# Point defects in crystals that contain titanium: distance to the site's neighbours and change in volume per atom

Values of distance to the site's neighbours and change in volume per atom for 21 point defects in crystals that contain titanium follow. They were calculated with PET-OMAD-S in UPET.

```
crystal     crystal structure                                             defect  mean distance to neighbours (Å)  change in volume (%)
BaTiO3                   Amm2  16.7% Cl, +0.5% biaxial strain in the (001) plane                             2.40                   5.2
Ti8Si7Ge                 C2/m                         Sn-doped, cell of 32 atoms                             2.83                   2.4
Ti3Au                   Pm-3n                                           8.33% Hf                             2.97                   2.1
TiSi                     Pnma                                           12.5% Mg                             2.66                   2.1
SrTiO3                   Amm2                                           16.7% Nb                             1.97                   1.6
Ti2Ta2NbC5                R3m                                             25% Hf                             2.26                   1.2
TiS                 NiAs type                                           4.17% Se                             2.52                   0.7
TiBeCo2               Heusler                                            12.5% W                             2.39                   0.7
TiRu                CsCl type                                            12.5% W                             2.64                   0.6
LaTiO3                   Pnma                                            4.17% F                             2.17                   0.6
TiN                 rock salt                                            3.7% Sc                             2.14                   0.6
TiSi2                    Cmcm                         Nb-doped, cell of 30 atoms                             2.67                   0.5
Ti                       Cmmm  2.78% Hf, +3% biaxial strain in the (10-10) plane                             3.03                   0.5
Ti2CN                    C2/m                                              25% O                             2.18                   0.4
Ti2W2SiC3               P-3m1                                           8.33% Nb                             2.16                   0.4
Zr3Hf2TiN6               P3m1                                            16.7% O                             2.33                   0.3
Ti3Al2MoN2               P3m1                          O-doped, cell of 32 atoms                             2.08                  −0.1
ZrTiSi2                Pmn2_1                                           12.5% Hf                             2.75                  −0.2
Ti2AlN               P6_3/mmc                                             25% Ga                             2.86                  −0.4
Ti3Mn8Al                 P3m1                          V-doped, cell of 36 atoms                             2.74                  −0.6
TiNiSi2                  Pmmm                          V-doped, cell of 32 atoms                             2.56                  −0.7
```

The distance to the site's neighbours ranges from 1.97 Å for SrTiO3 with 16.7% Nb to 3.03 Å for Ti with 2.78% Hf. The change in volume per atom does not follow the distance to the site's neighbours in any clear way here. Averaged over the 3 crystals that contain oxygen, the distance to the site's neighbours is 2.18 Å. Over the others it is 2.54 Å. BaTiO3 with 16.7% Cl and TiBeCo2 with 12.5% W have nearly the same distance to the site's neighbours (2.40 Å and 2.39 Å) but a clearly different change in volume per atom (5.2 % and 0.7 %).